For 12 crystals of the WC type, the density, lattice parameter a, Fermi velocity and density of states near the Fermi level were calculated with PBEsol using GPAW, and the results are collected in the table.

| crystal | density (g/cm³) | a (Å) | mean Fermi velocity (×10⁵ m/s) | DOS within 0.2 eV of the Fermi level (states/eV per atom) |
|---|---|---|---|---|
| TiS | 4.6 | 3.223 | 2.2 | 0.2 |
| LiPd | 6.9 | 2.747 | 7.4 | 0.3 |
| SnC | 7.7 | 3.295 | 8.1 | 0.5 |
| PbBi | 11.5 | 3.411 | 11.6 | 0.5 |
| PtMo | 16.1 | 2.779 | 5.7 | 0.8 |
| RuMo | 11.5 | 2.738 | 5.0 | 0.9 |
| TiRu | 8.5 | 2.902 | 3.8 | 1.0 |
| CoPd | 10.7 | 2.657 | 3.4 | 1.0 |
| CoAg | 10.0 | 2.667 | 3.0 | 1.1 |
| MnCo | 9.3 | 2.444 | 3.2 | 1.3 |
| FeCo | 9.6 | 2.433 | 2.6 | 1.7 |
| TiV | 5.5 | 2.754 | 2.5 | 1.8 |

Across the table, the lattice parameter a was generally smaller for crystals whose density of states near the Fermi level was higher. The tendency did not hold for TiV and CoPd. Although the density of states near the Fermi level of TiV was higher (1.8 states/eV per atom, compared with 1.0 states/eV per atom), its lattice parameter a came out larger (2.754 Å, compared with 2.657 Å). We compared the 4 crystals that contain cobalt with the rest: their mean lattice parameter a was 2.550 Å, compared with 2.981 Å for the others.